Calculated density of states near the Fermi level, maximum shift of a host atom and outward shift of the neighbours of point defects in crystals that contain hafnium

The table brings together 12 point defects in crystals that contain hafnium and their density of states near the Fermi level, maximum shift of a host atom and outward shift of the neighbours, every figure the result of a calculation with r2SCAN, run in the unnamed plane-wave code.

\begin{tabular}{lrrrrr}
\hline
crystal & crystal structure & defect & DOS within 0.4 eV of the Fermi level (states/eV per atom) & max. shift of a host atom (Å) & mean outward shift of neighbours (Å) \\
\hline
ZrHfH4 & Imma & H vacancy (next to 6 H, 3 Hf and 1 Zr), cell of 23 atoms & 0.2 & 0.038 & -0.014 \\
Zr2Hf3N5 & R-3m & Hf vacancy (site 2 of 2), cell of 29 atoms & 0.2 & 0.116 & 0.110 \\
HfNbAl6 & C2/m & Nb-on-Hf antisite, cell of 48 atoms & 0.2 & 0.034 & -0.021 \\
ZrHf2TiC2N2 & P4/mmm & C vacancy, cell of 31 atoms & 0.3 & 0.110 & 0.073 \\
Hf2Ti4C3N3 & Cm & Ti-on-Hf antisite (next to 4 C and 2 N), cell of 24 atoms & 0.3 & 0.047 & -0.041 \\
ZrHfNbN3 & Imm2 & Nb-on-Hf antisite, cell of 30 atoms & 0.3 & 0.197 & 0.079 \\
Zr2HfTiSi4 & Pm & Ti-on-Zr antisite (site 2 of 2), cell of 32 atoms & 0.3 & 0.068 & -0.049 \\
HfSnTe4 & Imma & Te vacancy (next to 1 Hf and 2 Sn), cell of 23 atoms & 0.3 & 0.431 & 0.282 \\
HfWCN & P3m1 & C vacancy, cell of 35 atoms & 0.4 & 0.039 & 0.029 \\
ZrHfTi2N4 & Pmmm & Hf vacancy, cell of 31 atoms & 0.4 & 0.137 & 0.035 \\
Hf2Ti3N5 & I4/mmm & N vacancy (next to 5 Hf and 1 Ti), cell of 49 atoms & 0.4 & 0.058 & 0.017 \\
HfRh3 & Cu3Au type & Hf-on-Rh antisite, cell of 32 atoms & 0.8 & 0.186 & 0.045 \\
\hline
\end{tabular}

For maximum shift of a host atom, the Te vacancy in HfSnTe4 sits at the upper end of the table with 0.431 Å and the Nb-on-Hf antisite in HfNbAl6 at the lower end with 0.034 Å. On the whole, crystals with a larger maximum shift of a host atom also have a larger outward shift of the neighbours, though the rule is not strict. The trend is not without exceptions. The maximum shift of a host atom of the Ti-on-Zr antisite in Zr2HfTiSi4 is larger than that of the H vacancy in ZrHfH4, 0.068 Å compared with 0.038 Å, but the outward shift of the neighbours of the Ti-on-Zr antisite in Zr2HfTiSi4 is smaller: -0.049 Å against -0.014 Å.